Electron affinity, ionisation energy and minimum direct gap, calculated with PBE+D3 in CP2K 2026.2, for 16 films that contain oxygen. Values are below. Before these runs, all structures were relaxed with PBE.

| crystal | crystal structure | film | electron affinity (eV) | ionisation energy (eV) | minimum direct gap (eV) |
|---|---|---|---|---|---|
| Li2O(111) | antifluorite | 10.7 Å | 0.80 | 4.109 | 3.31 |
| LaLuO3(11-20) | P3m1 | 3.8 Å | 1.54 | 4.435 | 3.00 |
| NaLaO2(110) | I4_1/amd | 8.5 Å | 1.65 | 3.266 | 1.64 |
| KClO4(001) | Pnma | 11.2 Å | 1.92 | 7.318 | 5.41 |
| SiCO4(010) | Cc | 3.9 Å | 2.24 | 8.178 | 6.05 |
| AlPO4(001) | P2_1 | 13.5 Å | 3.32 | 7.818 | 4.50 |
| Al2O3(11-20) | R-3c | 9.6 Å | 3.85 | 7.035 | 3.18 |
| Na2BiSbO4(100) | C2 | 11.8 Å | 3.88 | 5.446 | 1.57 |
| MgZn3O4(11-20) | P3m1 | 4.9 Å | 4.05 | 5.927 | 1.89 |
| Ga2O3(0001) | R-3c | 9.1 Å | 4.24 | 6.834 | 2.66 |
| SiGeO4(001) | P2_1/c | 9.4 Å | 4.65 | 7.136 | 2.49 |
| InHO2(100) | Pmn2_1 | 13.3 Å | 4.92 | 6.435 | 1.54 |
| SnSiO4(100) | P-42_1m | 9.1 Å | 5.70 | 7.466 | 1.76 |
| ZnGeO3(11-20) | R3c | 10.2 Å | 5.94 | 7.009 | 1.07 |
| Ag2O3(010) | Fdd2 | 6.5 Å | 6.81 | 6.955 | 0.28 |
| SnO2(100) | I4/m | 5.4 Å | 7.04 | 7.236 | 0.37 |

Largest value of minimum direct gap is for SiCO4(010) (6.05 eV). Smallest is for Ag2O3(010) (0.28 eV). As electron affinity goes up, minimum direct gap mostly goes down. A few rows do not fit. Compare Al2O3(11-20) and NaLaO2(110). Al2O3(11-20) has the larger electron affinity, 3.85 eV against 1.65 eV. But its minimum direct gap is larger, 3.18 eV against 1.64 eV. A further exception is SiCO4(010) versus Li2O(111). SiCO4(010) has electron affinity 2.24 eV and minimum direct gap 6.05 eV. Li2O(111) has electron affinity 0.80 eV and minimum direct gap 3.31 eV. The larger electron affinity goes with the larger minimum direct gap here too.